**Maximum atomic spin moment, maximum gap near the Fermi level and distance to the site's neighbours of point defects in crystals that contain zirconium from calculation**

We calculated the maximum atomic spin moment, maximum gap near the Fermi level and distance to the site's neighbours of 11 point defects in crystals that contain zirconium using r2SCAN as implemented in the unnamed plane-wave code, and the results are collected in the following table.

```
crystal     crystal structure                      defect  max. spin moment of an atom (μB)  max. gap near the Fermi level (eV)  mean distance to neighbours (Å)
Ba4Zr3O10              I4/mmm  Na-doped, cell of 34 atoms                               0.1                               3.698                            2.917
SrZrO3                   Pnma  In-doped, cell of 40 atoms                               0.1                               4.234                            2.146
ZrTiO4                   C2/m  Nb-doped, cell of 36 atoms                               0.2                               3.662                            1.966
ZrHf3O8                  Amm2   Y-doped, cell of 24 atoms                               0.4                               3.882                            2.280
ZrO2                   Pca2_1                    12.5% Cd                               0.5                               3.790                            2.332
BaZrO3       cubic perovskite                     4.17% P                               0.5                               1.402                            2.440
Zr3TiO8                 P-43m                     3.12% N                               0.5                               3.087                            1.881
ZrSe2                  P2_1/c                    6.25% Nb                               0.7                               0.352                            2.703
Ba2ZrTiO6               Fm-3m   V-doped, cell of 40 atoms                               0.7                               1.756                            2.013
Zr3HfO8                  Pmm2   V-doped, cell of 24 atoms                               0.8                               1.868                            1.838
Zr3Hf3N4O6                 Cm                     16.7% V                               0.8                               0.917                            2.063
```

The maximum gap near the Fermi level ranges from 0.352 eV for ZrSe2 with 6.25% Nb to 4.234 eV for In-doped SrZrO3. The maximum atomic spin moment tends to decrease as the maximum gap near the Fermi level increases, so that crystals whose maximum gap near the Fermi level is larger mostly show a smaller maximum atomic spin moment. Not all pairs follow the trend. For Y-doped ZrHf3O8, the maximum gap near the Fermi level is larger than for Na-doped Ba4Zr3O10 (3.882 eV against 3.698 eV), while the maximum atomic spin moment of Y-doped ZrHf3O8 (0.4 μB) is larger than that of Na-doped Ba4Zr3O10 (0.1 μB). Another case of this kind is ZrO2 with 12.5% Cd, whose maximum gap near the Fermi level of 3.790 eV exceeds the 3.662 eV of Nb-doped ZrTiO4, yet whose maximum atomic spin moment of 0.5 μB is larger than the corresponding 0.2 μB.